Crystals of space group Cm and their density, Poisson's ratio and bulk modulus

The table lists the density, Poisson's ratio and bulk modulus of 13 crystals of space group Cm, calculated with Stillinger-Weber in LAMMPS.

| crystal | density (g/cm³) | Poisson's ratio | bulk modulus (GPa) |
|---|---|---|---|
| Zn3CdTeSe2S | 5.27 | 0.299 | 69.07 |
| Cd5HgTe5S | 6.14 | 0.299 | 45.15 |
| ZnHgSe2 | 6.95 | 0.330 | 58.52 |
| Cd6Te3SeS2 | 5.60 | 0.273 | 48.87 |
| Zn3HgTe4 | 6.36 | 0.333 | 52.67 |
| Zn2Cd2HgTe5 | 6.28 | 0.320 | 47.54 |
| Zn5Cd5Te8S2 | 5.63 | 0.310 | 52.47 |
| Cd3HgTeSe2S | 6.23 | 0.284 | 52.26 |
| Zn3Cd2SeS4 | 4.66 | 0.295 | 72.31 |
| ZnCd4S5 | 4.72 | 0.254 | 62.97 |
| CdHg4Te4S | 7.62 | 0.345 | 46.67 |
| ZnCd4HgTe3Se3 | 6.19 | 0.299 | 50.66 |
| ZnCdHg2Te4 | 6.99 | 0.331 | 45.10 |

No crystal in the table exceeds the density of CdHg4Te4S (7.62 g/cm³), and none falls below that of Zn3Cd2SeS4 (4.66 g/cm³). A higher Poisson's ratio is, for most entries, accompanied by a higher density. This does not apply to every pair. Zn3CdTeSe2S has a higher Poisson's ratio than Cd3HgTeSe2S (0.299 and 0.284) and nevertheless a lower density (5.27 g/cm³ and 6.23 g/cm³). The comparison of Zn5Cd5Te8S2 with ZnCd4HgTe3Se3 also departs from the trend. Although the Poisson's ratio of Zn5Cd5Te8S2 is higher (0.310 compared with 0.299), its density of 5.63 g/cm³ is lower than the 6.19 g/cm³ found for ZnCd4HgTe3Se3. Averaged over the 8 crystals that contain mercury, the density is 6.60 g/cm³. For the remaining crystals the mean is 5.18 g/cm³.